We ran r2SCAN+SOC calculations in the unnamed plane-wave code on 6 films that contain palladium and collected their density of states near the Fermi level and work function in the table below. The atomic positions and cell shapes used here were obtained earlier with PBEsol.

```
crystal	crystal structure	film	DOS within 0.2 eV of the Fermi level (states/eV per atom)	work function (eV)
Ga2Pd4BiSb(100)	–	7 Å, Bi at the surface	0.41	4.3
ZnPdRuPb(110)	P4mm	11.4 Å	0.53	4.4
GaPd2Sb(100)	–	7 Å, Sb at the surface	0.42	4.6
Pd3P(010)	–	7 Å, Pd at the surface	0.34	4.7
Ni2PdSi3(001)	–	8 Å, Pd at the surface	0.39	4.7
AuPd2P(010)	–	7 Å, Au at the surface	0.35	5.0
```

- On the whole, the work function goes down as the density of states near the Fermi level goes up. Expect some exceptions.
- For ZnPdRuPb(110) and Ga2Pd4BiSb(100) the rule breaks down. The density of states near the Fermi level is 0.53 states/eV per atom for ZnPdRuPb(110) and 0.41 states/eV per atom for Ga2Pd4BiSb(100), while the work function is 4.4 eV for ZnPdRuPb(110) and 4.3 eV for Ga2Pd4BiSb(100), so the work function of ZnPdRuPb(110) is larger.
- The highest density of states near the Fermi level belongs to ZnPdRuPb(110), with 0.53 states/eV per atom, and the lowest density of states near the Fermi level to Pd3P(010), with 0.34 states/eV per atom.